This table holds calculated Young's modulus, density, elastic constant C11 and mean nearest-neighbour distance for 13 crystals of three elements. I ran the calculations in UPET at the PET-MAD-S 1.6+D3(BJ) level.

| crystal | Young's modulus (GPa) | density (g/cm³) | C11 (GPa) | mean nearest-neighbour distance (Å) |
|---|---|---|---|---|
| LiAsH6 (R-3) | 28 | 2.1 | 33 | 1.649 |
| SnSiO4 (F-43m) | 66 | 2.6 | 138 | 1.654 |
| ZrSiO4 (F-43m) | 50 | 2.2 | 122 | 1.670 |
| ScAl2F9 (P4/mmm) | 157 | 2.8 | 297 | 1.842 |
| Zn7Se2S5 (I-4m2) | 86 | 4.6 | 126 | 2.344 |
| Al8As5P3 (R3m) | 108 | 3.3 | 140 | 2.400 |
| TiPbCl6 (R3) | 13 | 3.5 | 25 | 2.407 |
| AlInS3 (R32) | 107 | 4.1 | 158 | 2.445 |
| Al2InAs3 (I-4m2) | 88 | 4.5 | 119 | 2.481 |
| Zn2TeSe (P3m1) | 68 | 5.6 | 91 | 2.492 |
| In2SeS (P-6m2) | 41 | 5.1 | 74 | 2.583 |
| Li3BiTe3 (R3c) | 27 | 5.2 | 39 | 2.752 |
| Ca2BrCl3 (P3m1) | 26 | 2.6 | 50 | 2.768 |

Of the crystals listed, ScAl2F9 has the highest elastic constant C11 (297 GPa) and TiPbCl6 the lowest elastic constant C11 (25 GPa). Where the Young's modulus is higher, the elastic constant C11 tends to be higher too. I note Al2InAs3 and SnSiO4 as one departure from the rule. The Young's modulus of Al2InAs3 (88 GPa) is higher than that of SnSiO4 (66 GPa), and still its elastic constant C11, 119 GPa, is lower than 138 GPa. I find another exception in LiAsH6 versus Ca2BrCl3. The Young's modulus is higher for LiAsH6, 28 GPa against 26 GPa, but the elastic constant C11 of LiAsH6 (33 GPa) is lower than that of Ca2BrCl3 (50 GPa). For the crystals that contain aluminium, 4 in all, the elastic constant C11 averages 178 GPa, while the others average 78 GPa.